## Results for crystals that contain nitrogen: formation energy, density and volume per atom

The table below gives the formation energy, density and volume per atom of 8 crystals that contain nitrogen, as calculated with PET-OMAD-S+D3(BJ) in UPET. The mean atomic mass in the table was not calculated but follows from the formula of each crystal.

<table>
<tr><th>crystal</th><th>structure</th><th>formation energy (eV/atom)</th><th>mean atomic mass (u)</th><th>density (g/cm³)</th><th>volume per atom (Å³)</th></tr>
<tr><td>InAlN2</td><td>P-6m2</td><td>-0.4727</td><td>42.5</td><td>5.72</td><td>12.33</td></tr>
<tr><td>GaBPN</td><td>R3m</td><td>-0.5437</td><td>31.4</td><td>4.55</td><td>11.44</td></tr>
<tr><td>Sc2AlInN4</td><td>Cm</td><td>-1.3751</td><td>36.0</td><td>5.66</td><td>10.56</td></tr>
<tr><td>Y2ScGaN4</td><td>P2/m</td><td>-1.5370</td><td>43.6</td><td>6.00</td><td>12.05</td></tr>
<tr><td>Y4ScInN6</td><td>Cm</td><td>-1.6730</td><td>50.0</td><td>6.29</td><td>13.20</td></tr>
<tr><td>YScAlN3</td><td>P3m1</td><td>-1.7659</td><td>33.8</td><td>5.13</td><td>10.94</td></tr>
<tr><td>Sc6InN7</td><td>R-3m</td><td>-1.8983</td><td>34.5</td><td>5.18</td><td>11.06</td></tr>
<tr><td>YSc2N3</td><td>I4/mmm</td><td>-2.0955</td><td>36.8</td><td>5.10</td><td>11.98</td></tr>
</table>

Where the mean atomic mass is higher, the density is mostly higher too. Against this tendency, YSc2N3 has a higher mean atomic mass than Sc6InN7 (36.8 u against 34.5 u) and still a lower density (5.10 g/cm³ against 5.18 g/cm³). Of all crystals listed, Y4ScInN6 has the highest density, at 6.29 g/cm³, and GaBPN the lowest, at 4.55 g/cm³.

Calculations of this kind do not show whether all of these crystals can be made, and some of them exist only on paper.